## Crystals of space group Cm that contain oxygen compared by volume per atom and density

Calculations with PET-OMat-S in UPET provided the volume per atom and density of 19 crystals of space group Cm that contain oxygen, which are summarized in the table below. The mean atomic mass requires no calculation of the crystal. It is obtained from the formula alone.

```
crystal	volume per atom (Å³)	density (g/cm³)	mean atomic mass (u)
MgVPO6	12.8	2.9	22.5
MgZnSi2O6	10.7	3.8	24.2
Al2SiGeO7	10.8	3.7	24.2
Mg3Sc2Al3InO12	11.2	3.9	26.2
ScAl2GaO6	11.0	4.0	26.5
TiVO4	12.2	3.7	27.1
VMn2PO7	12.6	3.7	27.6
MgNbVO6	12.3	4.0	29.3
Mg3CdO4	13.3	3.9	31.2
TaVAl2O8	11.6	4.9	34.5
Sc2FeSbO6	16.6	3.6	36.4
MgZn2CdO4	13.4	5.1	41.4
MgCd2Co3O6	13.7	5.3	43.5
CdCu4O5	12.3	6.0	44.7
Sc2FeBiO6	18.0	4.2	45.1
LaY3O6	14.6	5.7	50.2
Mn2BiSbO6	13.5	6.6	53.7
ZnSn2PbO6	17.0	5.9	60.6
Ta3NbN4O4	13.8	7.6	63.0
```

There is a general tendency for the volume per atom to be larger in crystals whose mean atomic mass is higher. Against this trend, TaVAl2O8 has a higher mean atomic mass than MgVPO6 (34.5 u versus 22.5 u), and still the volume per atom of TaVAl2O8 is smaller: 11.6 Å³ against 12.8 Å³.